**Summary of change in volume per atom, distance to the site's neighbours and substitution energy in point defects in crystals that contain titanium**

For 7 point defects in crystals that contain titanium, we calculated the change in volume per atom, distance to the site's neighbours and substitution energy with BEEF-vdW, using VASP, and collect the results here.

| crystal | crystal structure | defect | change in volume (%) | mean distance to neighbours (Å) | substitution energy (eV) |
|---|---|---|---|---|---|
| Ti | hcp | Pd-doped, cell of 36 atoms | -0.44 | 2.90 | -0.8 |
| TiNb2Mo3 | P4/mmm | Ta-doped, cell of 24 atoms | 0.04 | 2.79 | -0.1 |
| Ti3AlC | Pm-3m | Zr-doped, cell of 40 atoms | 1.21 | 2.20 | 0.4 |
| TiTaAl2 | P4/mmm | Zn-doped, cell of 32 atoms | -0.15 | 2.85 | 0.6 |
| TiAlCu2 | Heusler | Cd-doped, cell of 32 atoms | 1.30 | 2.71 | 1.0 |
| TiO2 | I4_1/amd | Bi-doped, cell of 30 atoms | 5.25 | 2.20 | 7.4 |
| SrTiO3 | I4/mcm | Pb-doped, cell of 40 atoms | 2.97 | 2.14 | 7.9 |

Broadly, a larger change in volume per atom goes with a smaller distance to the site's neighbours in this set. Cd-doped TiAlCu2 runs against this trend: its change in volume per atom is larger than that of Zr-doped Ti3AlC (1.30 % against 1.21 %), yet its distance to the site's neighbours, at 2.71 Å, is larger than the 2.20 Å of Zr-doped Ti3AlC. Of all entries, Bi-doped TiO2 has the largest change in volume per atom, at 5.25 %, and Pd-doped Ti the smallest, at -0.44 %. All defects are taken as neutral. Their energies refer to atoms exchanged with the pure elements.